## Computed elastic constant C44, elastic constant C33, bulk modulus and Young's modulus, crystals that contain aluminium

This table gives calculated elastic constant C44, elastic constant C33, bulk modulus and Young's modulus of 8 crystals that contain aluminium. The calculations were done with SevenNet-0 in SevenNet 0.13.0.

```
crystal             C44 (GPa)  C33 (GPa)  bulk modulus (GPa)  Young's modulus (GPa)
MnZnAl9W (P-6m2)            7     106.63                  94                     38
Zr10Al3As3 (P-62m)         25     130.23                 104                     73
Al5CoNi3Cu (P4mm)          48     168.01                 147                     98
Zr4AlGaC2 (P-6m2)          47     185.01                 120                    116
CaLaAlO4 (I4mm)            88     218.76                 146                    195
Al4AgPtRu2 (R-3m)          31     229.36                 171                     95
Hf5AlSiC3 (R3m)            76     251.20                 160                    186
YAl2GaO6 (R3)              76     258.90                 176                    205
```

The bulk modulus ranges from 94 GPa for MnZnAl9W to 176 GPa for YAl2GaO6. In general, the elastic constant C33 increases with the bulk modulus, though not in every case. The trend does not always hold. Al5CoNi3Cu has a higher bulk modulus than Zr4AlGaC2 (147 GPa against 120 GPa), yet its elastic constant C33 is lower: 168.01 GPa compared with 185.01 GPa.